# Table of bulk modulus and density for crystals of space group P4/mmm

The table lists the bulk modulus and density of 20 crystals of space group P4/mmm, calculated with r2SCAN in the unnamed code.

```
crystal	bulk modulus (GPa)	density (g/cm³)
TaNbC2	326	11.065
Hf2SiC	161	10.457
AlRu2Ge	234	9.440
Lu2SeS	101	9.259
Zr2TiTaN4	289	8.739
Al5RhW2	177	8.483
Ba2HfPbO6	147	8.304
ZnFe2Co4Si	211	8.299
Ta2Al5Rh	156	7.987
Ti2Pb2O5	113	7.836
Pb2SeS	54	7.747
TiNbN2	311	6.897
ScAl2GaSb4	62	5.607
Sn2SeS	55	5.572
AlInSe2	62	5.428
Ge2SeS	65	5.071
CaSn3SeS3	57	4.750
CaCuSe2	56	4.726
NaLi2TlTe3	27	4.582
SrCaO2	103	4.253
```

The bulk modulus ranges from 27 GPa for NaLi2TlTe3 up to 326 GPa for TaNbC2. Crystals with a higher bulk modulus mostly have a higher density as well. TiNbN2 and Lu2SeS go the other way. TiNbN2 has the higher bulk modulus, 311 GPa against 101 GPa, and still its density is lower, 6.897 g/cm³ against 9.259 g/cm³. The tendency also fails for SrCaO2 relative to Pb2SeS. The bulk modulus of SrCaO2 is higher, at 103 GPa against 54 GPa, but its density is lower, at 4.253 g/cm³ against 7.747 g/cm³. Lu2SeS and SrCaO2 have nearly the same bulk modulus, 101 GPa and 103 GPa, but clearly different densities, 9.259 g/cm³ and 4.253 g/cm³. Moving one element down its group, the bulk modulus falls at each step: Ge2SeS 65 GPa, Sn2SeS 55 GPa, Pb2SeS 54 GPa. Crystals that contain tantalum, 3 in all, average 257 GPa in bulk modulus, against 117 GPa for the remainder.

Whether all of these crystals can be made lies outside what these calculations show, and some of them exist only on paper.